Computed volume per atom, elastic constant C33, transverse speed of sound and minimum optical phonon frequency of crystals of four elements

Below are PBE values of volume per atom, elastic constant C33, transverse speed of sound and minimum optical phonon frequency for 14 crystals of four elements, obtained with VASP.

| crystal | structure | volume per atom (Å³) | C33 (GPa) | transverse speed of sound (km/s) | min. optical phonon at Γ (cm⁻¹) |
|---|---|---|---|---|---|
| BaHfAl2O6 | P4/mmm | 10.65 | 317 | 4.037 | -222.8 |
| Cd3Hg2Te4Se | I-4m2 | 35.16 | 45 | 1.453 | 19.7 |
| Cd2HgSe2S | I-4m2 | 28.85 | 57 | 1.588 | 24.8 |
| Zn2HgTe2Se | I-4m2 | 29.68 | 59 | 1.723 | 27.1 |
| Be2Cd2Te3Se | R3m | 27.59 | 100 | 2.031 | 29.6 |
| K2Ca2AsP | P4mm | 32.88 | 38 | 2.215 | 47.8 |
| Ba2ZnHgO4 | P4/mmm | 19.34 | 81 | 1.854 | 49.3 |
| Al2InCuO4 | P-6m2 | 11.21 | 455 | 3.882 | 57.4 |
| ScZnInO4 | R3m | 13.09 | 211 | 3.145 | 78.9 |
| Mg2ZnCdO4 | P4mm | 11.03 | 115 | 3.060 | 85.7 |
| YSc2In2N5 | I4mm | 12.87 | 256 | 4.145 | 90.0 |
| B4AsPN2 | P3m1 | 9.36 | 593 | 5.857 | 126.5 |
| AlWCN | P3m1 | 12.00 | 420 | 3.037 | 144.0 |
| TiTaCN | P4/mmm | 10.47 | 656 | 4.379 | 209.2 |

A higher transverse speed of sound tends to go with a smaller volume per atom. YSc2In2N5 and Mg2ZnCdO4 run against this trend. The transverse speed of sound of YSc2In2N5 is higher (4.145 km/s against 3.060 km/s), but its volume per atom is larger (12.87 Å³ against 11.03 Å³). K2Ca2AsP likewise departs from the trend relative to Cd2HgSe2S, combining a higher transverse speed of sound (2.215 km/s vs. 1.588 km/s) with a larger volume per atom (32.88 Å³ vs. 28.85 Å³). Extremes of transverse speed of sound: B4AsPN2 at 5.857 km/s and Cd3Hg2Te4Se at 1.453 km/s. Imaginary phonon frequencies appear in the table with a negative sign. Their presence indicates that this form of the structure is not stable.